Work function and density of states near the Fermi level for films that contain tantalum

The table below lists the work function and density of states near the Fermi level of 6 films that contain tantalum, calculated at the RPBE level with SIESTA 5.4.2. Structural relaxation was carried out separately, with PBEsol, prior to these calculations.

```
crystal,crystal structure,film,work function (eV),DOS within 0.2 eV of the Fermi level (states/eV per atom)
Ta6Mo(001),C2/m,21.7 Å,3.15,1.1
TaAl3(100),I4/mmm,11.5 Å,4.01,0.4
Ta2NbSi6(001),C222,19.7 Å,3.89,0.6
ScTaC2(11-20),R-3m,9.5 Å,3.17,0.3
TaNbC2(100),C2/m,11.1 Å,3.30,0.3
Ta2Se(100),P4/nmm,8.4 Å,3.59,0.9
```

In this table there is no clear relationship between density of states near the Fermi level and work function.